Lattice parameter c, volume per atom and lattice thermal conductivity at 300 K of crystals of space group I-42d that contain selenium

The lattice parameter c, volume per atom and lattice thermal conductivity at 300 K of 7 crystals of space group I-42d that contain selenium were calculated with PET-OMat-S. The program was UPET 0.3.1. The results are in the table.

```
crystal    c (Å)  volume per atom (Å³)  lattice thermal conductivity at 300 K (W/(m K))
Cd2SeS   12.1245                  28.0                                               10
InCuSe2  11.8014                  25.4                                                6
AlCuSe2  11.1241                  22.2                                                4
Zn2SeS   11.1710                  21.8                                               15
MgHgSe2  12.3365                  28.8                                                1
CuBSe2    9.6806                  17.2                                                5
GaCuSe2  11.2321                  22.6                                                6
```

The lattice parameter c and the volume per atom mostly rise together. A crystal with a larger lattice parameter c usually has a larger volume per atom. The trend fails for Zn2SeS and AlCuSe2. Their lattice parameter c values are 11.1710 Å and 11.1241 Å. Their volume per atom values are 21.8 Å³ and 22.2 Å³. The volume per atom of Zn2SeS is smaller, although its lattice parameter c is larger.